The densities of states near the Fermi level shown for the following 16 crystals of space group P-62m were obtained by calculation, with PBEsol as the method and CP2K as the code. The column for mean atomic mass needs no calculation, since the formula determines it.

| crystal | DOS within 0.2 eV of the Fermi level (states/eV per atom) | mean atomic mass (u) |
|---|---|---|
| LuAgSi | 0.152 | 104 |
| PdPtSi | 0.176 | 110 |
| LaPtSn | 0.295 | 151 |
| LaPdSn | 0.309 | 121 |
| TaAs | 0.370 | 128 |
| ZrRuSi | 0.444 | 73 |
| Zr3Al3Cu2Pt | 0.500 | 75 |
| Zr3Al3NiCu2 | 0.530 | 60 |
| NbCrGe | 0.555 | 73 |
| MnFeAs | 0.563 | 62 |
| ZrRuAs | 0.642 | 89 |
| TiCoSi | 0.711 | 45 |
| Mn2P | 0.818 | 47 |
| Sc6FeTe2 | 1.064 | 65 |
| VCoSi | 1.091 | 46 |
| Sc6NiTe2 | 1.281 | 65 |

At 1.281 states/eV per atom, the density of states near the Fermi level of Sc6NiTe2 is the highest in the set. At the other end is LuAgSi, with 0.152 states/eV per atom. Crystals with a higher mean atomic mass tend to have a lower density of states near the Fermi level.

Compare Sc6NiTe2 with TiCoSi: the mean atomic mass is 65 u for Sc6NiTe2 and 45 u for TiCoSi, so Sc6NiTe2 has the higher mean atomic mass. Its density of states near the Fermi level, however, is higher, 1.281 states/eV per atom against 0.711 states/eV per atom. The 3 crystals that contain platinum have a mean density of states near the Fermi level of 0.324 states/eV per atom, while the others have a mean of 0.656 states/eV per atom.